**Calculated volume per atom and density for crystals that contain aluminium**

Here are 12 crystals that contain aluminium with their volume per atom and density. These values come from PBEsol calculations run in VASP.

```json
[
  {"crystal": "KNa2AlF6 (Fm-3m)", "volume per atom (Å³)": 15.06, "density (g/cm³)": 2.49},
  {"crystal": "Al2GaSbP2 (P3m1)", "volume per atom (Å³)": 22.96, "density (g/cm³)": 3.71},
  {"crystal": "Al2Te3 (I4_1md)", "volume per atom (Å³)": 34.62, "density (g/cm³)": 4.19},
  {"crystal": "Al5GaSb6 (P3m1)", "volume per atom (Å³)": 29.22, "density (g/cm³)": 4.43},
  {"crystal": "Al2InBSb2As2 (Pmm2)", "volume per atom (Å³)": 24.29, "density (g/cm³)": 4.90},
  {"crystal": "AlGa7Sb8 (P3m1)", "volume per atom (Å³)": 28.64, "density (g/cm³)": 5.40},
  {"crystal": "Zn2AlGa2InO8 (Pm)", "volume per atom (Å³)": 10.97, "density (g/cm³)": 5.84},
  {"crystal": "Zn3Al (Cu3Au type)", "volume per atom (Å³)": 14.80, "density (g/cm³)": 6.26},
  {"crystal": "Al3Cu2Ag2 (I4mm)", "volume per atom (Å³)": 14.44, "density (g/cm³)": 6.96},
  {"crystal": "Al2GaBiO6 (R3)", "volume per atom (Å³)": 10.19, "density (g/cm³)": 6.98},
  {"crystal": "AlCu3 (Pmmn)", "volume per atom (Å³)": 11.98, "density (g/cm³)": 7.54},
  {"crystal": "Al4Cu2W3 (C222)", "volume per atom (Å³)": 14.39, "density (g/cm³)": 10.08}
]
```

On the whole, density and volume per atom move in opposite directions here. Where the density is higher, the volume per atom is usually smaller. Al5GaSb6 and KNa2AlF6 go against the trend. The density is higher for Al5GaSb6 (4.43 g/cm³ versus 2.49 g/cm³), but the volume per atom of Al5GaSb6 (29.22 Å³) is larger than that of KNa2AlF6 (15.06 Å³).

Compared with KNa2AlF6, the crystal Al5GaSb6 has more volume per atom but also heavier atoms, 78 u against 23 u on average. Since density is mean atomic mass over volume per atom, the heavier atoms make Al5GaSb6 the denser one. Likewise, AlGa7Sb8 does not follow the pattern when compared with Al2GaSbP2. Its density is higher, at 5.40 g/cm³ against 3.71 g/cm³, while its volume per atom, at 28.64 Å³, is larger than that of Al2GaSbP2, which is 22.96 Å³. AlGa7Sb8 is denser than Al2GaSbP2 despite having the larger volume per atom. With a mean atomic mass of 93 u against 51 u, the heavier atoms explain the difference. Among the 3 crystals that contain copper, the mean density is 8.19 g/cm³. The remaining crystals give 4.91 g/cm³. The density ranges from 2.49 g/cm³ for KNa2AlF6 up to 10.08 g/cm³ for Al4Cu2W3.